**Maximum atomic spin moment and maximum gap near the Fermi level of point defects in crystals that contain hafnium**

The table below lists the maximum atomic spin moment and maximum gap near the Fermi level of 7 point defects in crystals that contain hafnium, all calculated with HSEsol in VASP. The crystal structures used here had been relaxed beforehand with PBE.

```
crystal    crystal structure                                                      defect  max. spin moment of an atom (μB)  max. gap near the Fermi level (eV)
HfSiC2                   R3m          3.85% P, +2.25% biaxial strain in the (0001) plane                               0.1                                 1.0
Zr3HfO8                I-42m                                   Y-doped, cell of 24 atoms                               0.1                                 5.3
ZrHf2S6                    –  S vacancy (next to 2 Hf and 1 Zr), sheet, cell of 26 atoms                               0.2                                 1.9
ZrHfO4                  P2_1                                  Cu-doped, cell of 24 atoms                               0.4                                 3.8
HfO2                  P2_1/c                                                      25% Ta                               0.7                                 3.7
ZrHfSi2O8              I-4m2                  Si vacancy (site 2 of 2), cell of 35 atoms                               0.8                                 3.6
HfGeO4                I4_1/a                                  Nb-doped, cell of 24 atoms                               0.9                                 2.7
```

Knowing the maximum gap near the Fermi level of a crystal in this table tells us little about its maximum atomic spin moment.